# Point defects in crystals that contain tantalum: calculated distance to the site's neighbours and change in volume per atom

The following table summarises the distance to the site's neighbours and change in volume per atom obtained so far for 12 point defects in crystals that contain tantalum. Every value comes from a calculation with MACE-MPA-0, run in MACE.

```
crystal      crystal structure                                           defect  mean distance to neighbours (Å)  change in volume (%)
Ta2O5                     Pmmn                                            10% N                             1.90                  1.03
KTaO3         cubic perovskite                                          8.33% N                             1.99                  0.83
LuTaO4                    P2/c                       Hf-doped, cell of 24 atoms                             2.10                  1.64
TaMo3N4                   C2/m                                          16.7% W                             2.18                 -0.11
TaMo2N3                   Pmm2                                         12.5% Nb                             2.23                 -0.03
TaNb2CN2                  Imm2  10% Hf, +1.5% biaxial strain in the (001) plane                             2.25                 -0.19
Ti2Ta3Nb2C7                R3m                                          4.76% B                             2.26                  0.49
TiTaCN                     R3m                                          14.3% P                             2.35                  3.06
TaNbAl6                   C2/m                                         8.33% Ge                             2.79                 -0.38
TaTe4                   P4/mcc                        W-doped, cell of 40 atoms                             2.85                 -0.44
Ta3AlC2               P6_3/mmc                                         16.7% Fe                             2.94                 -0.45
ScTa2V                    Pmm2                       Nb-doped, cell of 32 atoms                             3.00                 -1.00
```

In most cases, the crystals whose distance to the site's neighbours is larger are those whose change in volume per atom is smaller. The comparison between TiTaCN with 14.3% P and TaMo3N4 with 16.7% W runs the other way. Although the distance to the site's neighbours of TiTaCN with 14.3% P is larger, at 2.35 Å against 2.18 Å, its change in volume per atom is larger, at 3.06 % against -0.11 %. Of all the entries, Nb-doped ScTa2V shows the largest distance to the site's neighbours, namely 3.00 Å, and Ta2O5 with 10% N the smallest, namely 1.90 Å.